# Crystals of space group P-43m: minimum direct gaps

Using FLEUR and PBE, the minimum direct gaps were calculated for 18 crystals of space group P-43m. The results are tabulated below. Structural relaxation was carried out beforehand with PBEsol, and the resulting structures were used without further change. The mean atomic mass is not a calculated result but follows directly from the chemical formula.

\begin{tabular}{lrr}
\hline
crystal & mean atomic mass (u) & minimum direct gap (eV) \\
\hline
TaCu3Se4 & 86 & 2.0 \\
Al3InAs4 & 62 & 1.4 \\
Na3LiBr4 & 49 & 4.3 \\
Si7Ge & 34 & 0.4 \\
NbCu3Te4 & 99 & 1.4 \\
Cd4Se3S & 90 & 0.7 \\
Na3LiCl4 & 27 & 5.1 \\
Al4AsP3 & 34 & 1.3 \\
AlIn3As4 & 84 & 0.3 \\
Au4SO & 139 & 1.1 \\
GaAl3As4 & 56 & 1.3 \\
YGa3N4 & 44 & 1.9 \\
Ga3InN4 & 48 & 1.0 \\
Zn3CdTe4 & 102 & 1.1 \\
Ti3SiC4 & 27 & 0.7 \\
Ga3AlAs4 & 67 & 0.7 \\
Na3LiI4 & 73 & 3.9 \\
TaCu3Te4 & 110 & 1.6 \\
\hline
\end{tabular}

The minimum direct gap and the mean atomic mass appear to be unrelated for the crystals considered here.